The table covers 11 crystals that contain nickel. Each row gives the bulk modulus and density as calculated with EAM in LAMMPS.

```
crystal,bulk modulus (GPa),density (g/cm³)
Ti4NiCu5 (P4/mmm),115,6.67
Ni2Cu5 (R-3m),148,8.89
Ni3Cu5 (Cm),151,8.81
Fe2Ni4PdPt (Pm),164,11.29
NiAu3 (Cu3Au type),164,17.30
Co2Ni3Pd (P3m1),170,9.39
Co3Ni4Pd (P2/m),172,9.29
CoNiPd2 (Cm),173,10.44
FeCoNiPt (Imm2),179,12.99
Fe2Ni3Pt3 (P-4m2),195,14.89
CoNiPd2Pt2 (P4mm),223,14.74
```

NiAu3 has the highest density in the table at 17.30 g/cm³, and Ti4NiCu5 the lowest density at 6.67 g/cm³. There is a tendency for the density to be higher where the bulk modulus is higher. CoNiPd2 and NiAu3 go against this: the bulk modulus of CoNiPd2 is higher (173 GPa against 164 GPa), yet its density is lower (10.44 g/cm³ against 17.30 g/cm³). Co3Ni4Pd and Fe2Ni4PdPt are another exception: Co3Ni4Pd has the higher bulk modulus (172 GPa against 164 GPa), yet its density is lower, at 9.29 g/cm³ compared with 11.29 g/cm³ for Fe2Ni4PdPt. The mean density is 8.12 g/cm³ among the 3 crystals that contain copper and 12.54 g/cm³ among the others.